This page collects the calculated mean nearest-neighbour distance, lattice parameter c and density of 6 crystals of space group I4_1md that contain carbon, obtained with r2SCAN in the unnamed code. The mean atomic mass column is derived from the formula, not computed.

| crystal | mean nearest-neighbour distance (Å) | mean atomic mass (u) | c (Å) | density (g/cm³) |
|---|---|---|---|---|
| Ti4CO | 2.0763 | 36.58 | 6.1108 | 4.82 |
| TiNbCN | 2.1323 | 41.70 | 8.7776 | 6.63 |
| TiMoC | 2.0390 | 51.94 | 8.5795 | 6.69 |
| ZrNbCN | 2.2248 | 52.54 | 9.1324 | 7.42 |
| ZrMoC | 2.0919 | 66.39 | 8.9312 | 7.44 |
| WMoC | 2.0753 | 97.27 | 7.9887 | 13.14 |

On the whole, the lattice parameter c is larger where the mean nearest-neighbour distance is larger. Compare Ti4CO and TiMoC: the mean nearest-neighbour distance of Ti4CO is larger (2.0763 Å against 2.0390 Å), but its lattice parameter c is smaller (6.1108 Å against 8.5795 Å). Of all entries, ZrNbCN has the largest lattice parameter c (9.1324 Å) and Ti4CO the smallest lattice parameter c (6.1108 Å).